Worked example: formation energy and density of crystals that contain germanium

In this exercise we work with 19 crystals that contain germanium, whose formation energy and density were computed at the MACE-MPA-0 level in MACE. Keep in mind that the mean atomic mass follows from the formula alone.

| crystal | structure | formation energy (eV/atom) | mean atomic mass (u) | density (g/cm³) |
|---|---|---|---|---|
| TlGe2SbN4 | I-4 | 0.34 | 66 | 7.3 |
| Ge4Sn3C | R3m | 0.29 | 82 | 5.7 |
| Mn2GeB | Pmn2_1 | −0.07 | 48 | 7.2 |
| W5Si6Ge4 | Cm | −0.18 | 92 | 10.7 |
| GeSnSb2Te2Se3 | Cm | −0.20 | 103 | 5.6 |
| CoPt4Ru2Si2Ge2 | P3m1 | −0.24 | 113 | 12.3 |
| CdSiGe2S5 | Cm | −0.28 | 50 | 3.8 |
| MgGeP2 | I-42d | −0.32 | 40 | 3.0 |
| Ti2Mo2Si5Ge3 | Amm2 | −0.37 | 54 | 6.3 |
| TiNiSiGe | Pm | −0.38 | 52 | 6.0 |
| Co2Ni6Si3Ge | P3m1 | −0.41 | 52 | 7.8 |
| Pt2Ir2Si3Ge | Pm | −0.64 | 116 | 12.7 |
| EuPtGe3 | I4mm | −0.67 | 113 | 9.1 |
| Cu2GeO2 | C2/c | −0.77 | 46 | 5.8 |
| ZrGe | Pnma | −0.82 | 82 | 7.2 |
| ZnIn2GeO6 | I4/m | −1.46 | 46 | 6.7 |
| Ca6SiGeO2 | Imm2 | −1.59 | 37 | 2.9 |
| SrGeTeO6 | P312 | −1.99 | 43 | 5.0 |
| HfNbGe2O8 | I-4 | −2.48 | 45 | 7.2 |

Reading down the column, Pt2Ir2Si3Ge has the highest density, 12.7 g/cm³, and Ca6SiGeO2 the lowest, 2.9 g/cm³. Density and mean atomic mass tend to move together here, a higher density mostly coming with a higher mean atomic mass. Against the tendency, Mn2GeB combines a higher density than GeSnSb2Te2Se3 (7.2 g/cm³ against 5.6 g/cm³) with a mean atomic mass that is lower (48 u against 103 u). Comparing GeSnSb2Te2Se3 with Mn2GeB, we see that GeSnSb2Te2Se3 has the heavier atoms and yet the lower density. This follows from the room they take up, 30.61 Å³ per atom against 11.19 Å³, because density is mean atomic mass over volume per atom. We find a further exception in HfNbGe2O8 and Ge4Sn3C. Although HfNbGe2O8 has the higher density of the two, 7.2 g/cm³ compared with 5.7 g/cm³, its mean atomic mass (45 u) is lower than that of Ge4Sn3C (82 u). Since density is mean atomic mass over volume per atom, the volume term decides here. The atoms of Ge4Sn3C occupy 24.16 Å³ each, those of HfNbGe2O8 only 10.42 Å³, so Ge4Sn3C is the less dense of the two despite its heavier atoms. Similar density does not guarantee similar mean atomic mass, as Ge4Sn3C (5.7 g/cm³, 82 u) and Cu2GeO2 (5.8 g/cm³, 46 u) show.